What you see in the table are the band gap and effective electron mass of 13 crystals that contain potassium, calculated with mBJ using VASP. The crystal structures were relaxed beforehand with r2SCAN, and these calculations start from those structures. Keep in mind that the mean atomic mass comes from the formula, not from the calculations.

| crystal | band gap (eV) | mean atomic mass (u) | electron mass (mₑ) |
|---|---|---|---|
| CsKGe2I6 (R3m) | 1.28 | 108 | 0.3 |
| KInTe2 (I4/mcm) | 1.65 | 102 | 0.4 |
| KGeI3 (R3m) | 1.29 | 98 | 0.3 |
| RbKInAgCl6 (F-43m) | 2.46 | 56 | 0.4 |
| K3Sb2Cl9 (P321) | 2.98 | 49 | 1.1 |
| KScSn2O6 (Amm2) | 3.10 | 42 | 0.3 |
| KCuO (I4/mmm) | 2.10 | 40 | 0.6 |
| KNaH2Se2 (Pm) | 4.31 | 37 | 0.5 |
| KLaTi2O6 (Pmm2) | 2.96 | 37 | 1.0 |
| KNaH2SeS (Pm) | 4.65 | 29 | 0.7 |
| KPH2SeO3 (Cm) | 5.94 | 25 | 0.9 |
| K2NaAlF6 (Fm-3m) | 11.16 | 24 | 0.6 |
| KAlC2O6 (R-3) | 7.08 | 19 | 1.6 |

In general, a larger band gap comes with a lower mean atomic mass in this table, with some exceptions. Not every pair fits. For K3Sb2Cl9 the band gap is 2.98 eV and for KCuO it is 2.10 eV, so K3Sb2Cl9 is ahead there. Its mean atomic mass, however, is higher: 49 u for K3Sb2Cl9, 40 u for KCuO. The same thing happens with KScSn2O6 and KLaTi2O6. KScSn2O6 has a larger band gap than KLaTi2O6 (3.10 eV versus 2.96 eV), and still its mean atomic mass is higher, 42 u compared with 37 u. The band gap is largest for K2NaAlF6 (11.16 eV) and smallest for CsKGe2I6 (1.28 eV). Averaged over the 3 crystals that contain sodium, the band gap is 6.71 eV. Over the remaining crystals it is 3.08 eV.